Formation energy and density of crystals that contain boron from calculation

Calculations with PET-OMAD-S in UPET 0.3.1 supply the formation energy and density of 11 crystals that contain boron, and the table collects the results. The mean atomic mass requires no calculation of the crystal at all, since it follows from the formula.

| crystal | structure | formation energy (eV/atom) | density (g/cm³) | mean atomic mass (u) |
|---|---|---|---|---|
| Li2BC2 | I4/mmm | 0.77 | 1.696 | 9.74 |
| B6SbP2N3 | P31m | 0.01 | 4.208 | 24.22 |
| In2B2SbP3 | Cmm2 | 0.14 | 5.062 | 58.24 |
| Al2InBN4 | Pm | −0.78 | 4.697 | 29.45 |
| BP | wurtzite | −0.43 | 3.002 | 20.89 |
| B2SbP | P3m1 | 0.12 | 4.978 | 43.59 |
| B4SbAs3 | P-43m | 0.12 | 5.531 | 48.72 |
| B2CS | R3m | −0.11 | 3.084 | 16.42 |
| KAg2BN2 | I4/mmm | 0.06 | 5.588 | 48.94 |
| BN | WC type | 1.10 | 3.569 | 12.41 |
| Al3BN4 | P-43m | −1.24 | 3.319 | 18.47 |

The two ends of the table in density are KAg2BN2, with 5.588 g/cm³, and Li2BC2, with 1.696 g/cm³, the former having the highest density and the latter the lowest density. A general trend links the two properties, in that a higher density usually comes with a higher mean atomic mass.

A counterexample is provided by BN, whose density of 3.569 g/cm³ is higher than the 3.002 g/cm³ of BP, while its mean atomic mass (12.41 u) is nevertheless lower than the 20.89 u of BP. One might expect the heavier atoms of BP to make it the denser crystal, but BP is in fact less dense than BN. Each of its atoms occupies more space, 11.556 Å³ compared with 5.773 Å³, and because density is mean atomic mass over volume per atom, this larger volume outweighs the greater mass. A mean density of 4.945 g/cm³ is found for the 4 crystals that contain antimony, against 3.565 g/cm³ for all the rest.